The table lists volume per atom and density for 8 crystals that contain sulfur, calculated with LDA in CP2K. Mean atomic mass is not a calculated result. It follows from the formula.

| crystal | structure | volume per atom (Å³) | mean atomic mass (u) | density (g/cm³) |
|---|---|---|---|---|
| In8Te3Se3S2 | P3m1 | 29.77 | 100.15 | 5.6 |
| Cd4TeSeS2 | Pmm2 | 27.26 | 90.04 | 5.5 |
| TiSn3Te3SeS4 | Cm | 25.93 | 82.83 | 5.3 |
| Si2Se3S | P1 | 25.59 | 54.19 | 3.5 |
| MgZn2SeS2 | I-4m2 | 20.94 | 49.69 | 3.9 |
| Cd4SeS3 | Pm-3m | 20.12 | 78.10 | 6.4 |
| ZnCdSeS | Amm2 | 19.68 | 72.21 | 6.1 |
| Co9S8 | Fm-3m | 12.91 | 46.29 | 6.0 |

The largest volume per atom in the table belongs to In8Te3Se3S2 (29.77 Å³), the smallest to Co9S8 (12.91 Å³). As a rule, the mean atomic mass is higher in crystals whose volume per atom is larger. An exception: Si2Se3S has a larger volume per atom than Cd4SeS3 (25.59 Å³, 20.12 Å³), while its mean atomic mass of 54.19 u is lower than the 78.10 u of Cd4SeS3. For the 3 crystals that contain tellurium, the mean volume per atom comes to 27.65 Å³. The other crystals give 19.85 Å³. The volume per atom of TiSn3Te3SeS4 and Si2Se3S is almost equal, 25.93 Å³ and 25.59 Å³. Their mean atomic mass differs clearly: 82.83 u against 54.19 u.